Calculated band gap and electron affinity for 6 films that contain sulfur. Method: WC. Code: Quantum ESPRESSO 7.5. Relaxation was done separately, with r2SCAN.

```
crystal           crystal structure    film  band gap (eV)  electron affinity (eV)
PtS(101)                   P4_2/mmc  12.1 Å          0.417                     5.0
CdS(10-10)                NiAs type  13.2 Å          0.521                     5.2
Cd2HgTe2S(010)                 Imm2   8.9 Å          0.875                     4.3
ZnS(10-10)                   P6_3mc  10.9 Å          0.935                     4.2
Pb2SeS(100)                  Pmn2_1   8.6 Å          1.110                     3.4
SnPb4TeS4(11-20)                R3m   4.2 Å          1.349                     3.2
```

Largest value of band gap is for SnPb4TeS4(11-20) (1.349 eV). Smallest is for PtS(101) (0.417 eV). Trend: larger electron affinity, smaller band gap. It holds for most rows, not all. Not all pairs follow. For CdS(10-10), electron affinity is 5.2 eV and band gap is 0.521 eV. For PtS(101), electron affinity is 5.0 eV and band gap is 0.417 eV. So the larger electron affinity comes with the larger band gap here.